# Calculated electronic permittivity and effective hole mass for crystals of three elements

For 12 crystals of three elements, the table gives the electronic permittivity and effective hole mass calculated with PBEsol in Quantum ESPRESSO. Relaxation of the structures had been done with PBE in advance. Unlike the other columns, the mean atomic mass comes directly from the formula.

| crystal | structure | mean atomic mass (u) | electronic relative permittivity | hole mass (mₑ) |
|---|---|---|---|---|
| ScInN2 | R-3m | 46.9 | 9.3 | 0.41 |
| KIO3 | R3m | 42.8 | 3.5 | 0.66 |
| Mg4HfN4 | P-43m | 36.9 | 5.7 | 1.21 |
| Al3AsP2 | P3m1 | 36.3 | 8.8 | 0.30 |
| KBrO3 | R3m | 33.4 | 2.8 | 1.89 |
| GaAlN2 | P3m1 | 31.2 | 5.2 | 0.65 |
| SiGeO4 | Cmmm | 27.5 | 4.0 | 1.29 |
| TiSiC2 | P3m1 | 25.0 | 12.9 | 0.69 |
| KClO3 | R3m | 24.5 | 2.3 | 3.26 |
| ScBN2 | P3m1 | 20.9 | 7.7 | 1.09 |
| AlBN2 | P3m1 | 16.5 | 4.9 | 0.87 |
| B4PN3 | P-43m | 14.5 | 6.2 | 0.42 |

Crystals with a higher electronic permittivity mostly have a smaller effective hole mass. Mg4HfN4 and KIO3 go against this tendency. The electronic permittivity of Mg4HfN4 is higher (5.7 against 3.5), but its effective hole mass is larger (1.21 mₑ against 0.66 mₑ). The highest electronic permittivity in the table belongs to TiSiC2 (12.9), the lowest to KClO3 (2.3). The 4 crystals that contain oxygen have a mean electronic permittivity of 3.1, the others one of 7.6.